### Computed maximum zone-centre phonon frequency without LO shift, shear modulus and bulk modulus for a set of crystals of space group P-6m2

Using vdW-DF-C09 calculations run in SIESTA, the maximum zone-centre phonon frequency without LO shift, shear modulus and bulk modulus were determined for 6 crystals of space group P-6m2. The results are shown below. Of the quantities in the table, the mean atomic mass is the one that follows from the formula rather than from a calculation.

| crystal | max. phonon at Γ, no LO shift (cm⁻¹) | mean atomic mass (u) | shear modulus (GPa) | bulk modulus (GPa) |
|---|---|---|---|---|
| ReSnS4 | 393.9 | 72.19 | 24.19 | 62.18 |
| MoSnS4 | 421.0 | 57.15 | 28.38 | 58.35 |
| AlN | 841.6 | 20.49 | 34.82 | 120.05 |
| B2PN | 1355.8 | 16.65 | 54.36 | 105.92 |
| In2SeS | 280.7 | 85.17 | 16.96 | 35.10 |
| LaScO3 | 647.0 | 46.37 | 35.14 | 114.84 |

Sorting the crystals by shear modulus reveals a general tendency for the mean atomic mass to be lower where the shear modulus is higher. Comparing LaScO3 with AlN shows a departure from the tendency: LaScO3 has the higher shear modulus (35.14 GPa versus 34.82 GPa) but the higher mean atomic mass (46.37 u versus 20.49 u). Taking the 3 crystals that contain sulfur as one group, their mean shear modulus comes to 23.18 GPa, against 41.44 GPa for all other crystals in the table.